Point defects in crystals that contain yttrium: calculated distance to the site's neighbours and change in volume per atom

For 15 point defects in crystals that contain yttrium, the distance to the site's neighbours and change in volume per atom were calculated with MACE-MPA-0 using MACE, and the results are collected in the table below.

| crystal | crystal structure | defect | mean distance to neighbours (Å) | change in volume (%) |
|---|---|---|---|---|
| LuY2ScO6 | P3m1 | Mg-doped, cell of 40 atoms | 2.476 | 0.1 |
| YSc2N3 | P4/mmm | 8.33% Se | 2.435 | 5.3 |
| Y2MgC2 | P-6m2 | Au-doped, cell of 35 atoms | 2.241 | -0.2 |
| YHSe | P-6m2 | Sb-doped, cell of 24 atoms | 3.041 | 2.5 |
| YScGaN3 | P3m1 | Sn-doped, cell of 24 atoms | 2.245 | 2.0 |
| Y4As3F3 | P2/m | 16.7% O | 2.026 | 0.8 |
| YSc3InN5 | R3m | Si-doped, cell of 30 atoms | 2.536 | 3.8 |
| YMgTl | P-62m | 16.7% Al | 3.272 | -1.2 |
| YB2C2 | P4/mbm | N-doped, cell of 30 atoms | 1.590 | 0.2 |
| Y3ZnTlP4 | P-43m | Hg-doped, cell of 36 atoms | 2.857 | -1.6 |
| Y4HfN5 | I4/m | P-doped, cell of 30 atoms | 2.569 | 3.5 |
| Y3Pd4 | R-3 | Ni-doped, cell of 28 atoms | 2.910 | -0.5 |
| YNbO4 | C2/c | 6.25% N | 1.924 | 0.8 |
| Y2Sc2AlN5 | Cm | 25% Pb | 2.549 | 6.1 |
| Y2Sc2InN5 | R3m | Si-doped, cell of 30 atoms | 2.609 | 4.0 |

Of the crystals listed, YMgTl with 16.7% Al has the largest distance to the site's neighbours (3.272 Å) and N-doped YB2C2 the smallest (1.590 Å). There is no obvious connection between the change in volume per atom and the distance to the site's neighbours of these crystals.